# Crystals of three elements and their band gap and effective hole mass

For 6 crystals of three elements, this entry gives band gap and effective hole mass as obtained from r2SCAN+rVV10 calculations in VASP 6.6.1. All structures were first relaxed with rev-vdW-DF2. Only the formula is needed for the mean atomic mass, which is therefore not a result of the calculations.

\begin{tabular}{lrrrr}
\hline
crystal & structure & band gap (eV) & hole mass (mₑ) & mean atomic mass (u) \\
\hline
GeSnS2 & P1 & 1.1 & 0.4 & 64 \\
WMo3Se8 & Imm2 & 1.0 & 0.9 & 92 \\
MoTeSe & P-6m2 & 0.6 & 1.0 & 101 \\
W4Te5Se3 & P3m1 & 0.7 & 1.5 & 134 \\
BaGeBr4 & P4/nmm & 2.6 & 1.1 & 88 \\
HfPtS4 & P2/m & 0.9 & 0.6 & 84 \\
\hline
\end{tabular}

The band gap and the mean atomic mass mostly move in opposite directions in this table. Compared with HfPtS4, WMo3Se8 has a larger band gap, 1.0 eV against 0.9 eV. Even so, its mean atomic mass of 92 u is higher than that of HfPtS4, 84 u.

Of the crystals listed, BaGeBr4 has the largest band gap, 2.6 eV, and MoTeSe the smallest, 0.6 eV. Split by whether they contain selenium, the crystals give mean band gaps of 0.8 eV for the 3 that do and 1.5 eV for the others.